Calculated distance to the site's neighbours and maximum gap near the Fermi level of fluorine-doped crystals that contain oxygen

Using the unnamed code with PBEsol, distance to the site's neighbours and maximum gap near the Fermi level were computed for 6 fluorine-doped crystals that contain oxygen, and these values make up the table below.

```json
[
  {"crystal": "ZrTiPb2O6", "crystal structure": "Pmm2", "defect": "F-doped, cell of 40 atoms", "mean distance to neighbours (Å)": 2.2082, "max. gap near the Fermi level (eV)": 2.31},
  {"crystal": "BaTiO3", "crystal structure": "Pmm2", "defect": "F-doped, +0.8% biaxial strain in the (100) plane, cell of 40 atoms", "mean distance to neighbours (Å)": 2.1518, "max. gap near the Fermi level (eV)": 2.11},
  {"crystal": "GaCuO2", "crystal structure": "P6_3/mmc", "defect": "F-doped, cell of 32 atoms", "mean distance to neighbours (Å)": 2.0900, "max. gap near the Fermi level (eV)": 0.53},
  {"crystal": "GeO2", "crystal structure": "P4_2/mnm", "defect": "F-doped, cell of 24 atoms", "mean distance to neighbours (Å)": 2.0803, "max. gap near the Fermi level (eV)": 0.98},
  {"crystal": "KClO3", "crystal structure": "P2_1/m", "defect": "F-doped, cell of 40 atoms", "mean distance to neighbours (Å)": 2.0589, "max. gap near the Fermi level (eV)": 1.71},
  {"crystal": "WMoO6", "crystal structure": "P4cc", "defect": "F-doped, cell of 32 atoms", "mean distance to neighbours (Å)": 1.9951, "max. gap near the Fermi level (eV)": 0.39}
]
```

At the top of the range stands F-doped ZrTiPb2O6, with a distance to the site's neighbours of 2.2082 Å. At the bottom stands F-doped WMoO6, with 1.9951 Å. As a rule, though not without exceptions, a larger maximum gap near the Fermi level goes together with a larger distance to the site's neighbours in this table. Compare F-doped KClO3 with F-doped GaCuO2. With 1.71 eV against 0.53 eV, F-doped KClO3 has the larger maximum gap near the Fermi level, and still its distance to the site's neighbours is smaller: 2.0589 Å against 2.0900 Å.